**Calculated electron affinity, ionisation energy and band gap for films with (11-20) faces that contain tellurium**

The table lists the electron affinity, ionisation energy and band gap of 16 films with (11-20) faces that contain tellurium, calculated with PBEsol in Quantum ESPRESSO.

| crystal | crystal structure | film | electron affinity (eV) | ionisation energy (eV) | band gap (eV) |
|---|---|---|---|---|---|
| MgCdTe2(11-20) | P3m1 | 4.6 Å | 3.2 | 5.808 | 2.6 |
| Mg3Te2S(11-20) | P3m1 | 4.4 Å | 3.1 | 5.788 | 2.7 |
| Zn4TeSe2S(11-20) | P3m1 | 6.0 Å | 3.5 | 5.731 | 2.2 |
| YTeF(11-20) | R-3m | 4.1 Å | 3.8 | 5.721 | 1.9 |
| Cd3TeSe2(11-20) | P3m1 | 6.6 Å | 4.1 | 5.481 | 1.4 |
| Zn3Te2S(11-20) | P3m1 | 6.2 Å | 3.7 | 5.448 | 1.7 |
| HgTe(11-20) | wurtzite | 6.9 Å | 4.0 | 5.145 | 1.1 |
| CdHg4Te4Se(11-20) | R3m | 9.1 Å | 4.3 | 5.016 | 0.7 |
| CdPbTe2(11-20) | R-3m | 4.4 Å | 3.9 | 4.924 | 1.0 |
| Ge4SnTe2S3(11-20) | R3m | 8.1 Å | 4.1 | 4.819 | 0.7 |
| GeTe(11-20) | R3m | 6.2 Å | 4.4 | 4.780 | 0.4 |
| CaPbTe2(11-20) | – | 9 Å, Te at the surface | 3.3 | 4.714 | 1.4 |
| GeSnTeS(11-20) | R3m | 8.2 Å | 4.1 | 4.704 | 0.7 |
| GeSn2Te2Se(11-20) | P3m1 | 4.3 Å | 3.9 | 4.643 | 0.8 |
| ScAlTeC(11-20) | R3m | 15.2 Å | 4.1 | 4.582 | 0.5 |
| CdPb4Te4S(11-20) | R3m | 6.6 Å | 4.3 | 4.533 | 0.2 |

Of all entries, the ionisation energy of MgCdTe2(11-20) was highest (5.808 eV), and that of CdPb4Te4S(11-20) was lowest (4.533 eV). A larger band gap generally went together with a higher ionisation energy.

Against this tendency, the ionisation energy of CaPbTe2(11-20) (4.714 eV) was lower than that of CdHg4Te4Se(11-20) (5.016 eV), even though its band gap was larger (1.4 eV against 0.7 eV). A further case was recorded for GeSn2Te2Se(11-20) and GeTe(11-20): although the band gap of GeSn2Te2Se(11-20) (0.8 eV) was larger than that of GeTe(11-20) (0.4 eV), the ionisation energy of GeSn2Te2Se(11-20) (4.643 eV) was lower than that of GeTe(11-20) (4.780 eV). The mean ionisation energy was 4.736 eV for the 4 crystals that contain germanium, and 5.241 eV for the rest.